The table below holds 14 films that contain aluminium. Its columns give the band gap and ionisation energy. The values come from calculations with HSE06@PBE in GPAW. The atomic positions and cells had already been relaxed with PBE.

| crystal | crystal structure | film | band gap (eV) | ionisation energy (eV) |
|---|---|---|---|---|
| Al3Sb2As(11-20) | P3m1 | 8.6 Å | 1.44 | 5.3 |
| AlGa5As6(010) | Cm | 12.2 Å | 1.57 | 5.3 |
| AlIn2As3(100) | I-4m2 | 6.4 Å | 0.93 | 5.4 |
| Al2InAsP2(010) | – | 12 Å, As at the surface | 1.67 | 5.7 |
| AlBPN(11-20) | P3m1 | 6.3 Å | 2.72 | 5.8 |
| Al2SbP(010) | Cm | 4.1 Å | 2.39 | 5.8 |
| AlInP2(11-20) | R3m | 4.1 Å | 2.81 | 6.2 |
| AlBN2(11-20) | R3m | 5.7 Å | 3.88 | 6.2 |
| AlBiO3(11-20) | R3c | 10.8 Å | 3.56 | 6.7 |
| Al5GaN6(10-10) | P31m | 14.1 Å | 4.16 | 6.8 |
| Al5InN6(10-10) | P31m | 9.6 Å | 3.58 | 6.9 |
| LiAlO2(001) | P4_12_12 | 9.4 Å | 5.45 | 7.6 |
| AlGaTeO6(100) | P-42_1m | 9.1 Å | 2.74 | 9.1 |
| KAlF4(100) | I-4m2 | 18.3 Å | 8.28 | 10.7 |

- The ionisation energy and the band gap tend to go together. A higher ionisation energy mostly comes with a larger band gap.
- AlGaTeO6(100) and AlBN2(11-20) do not fit the tendency. AlGaTeO6(100) has a higher ionisation energy (9.1 eV, against 6.2 eV for AlBN2(11-20)). Its band gap is smaller all the same (2.74 eV, against 3.88 eV).
- Split the table into two groups. The 4 crystals that contain arsenic average 5.4 eV in ionisation energy. The rest average 7.2 eV.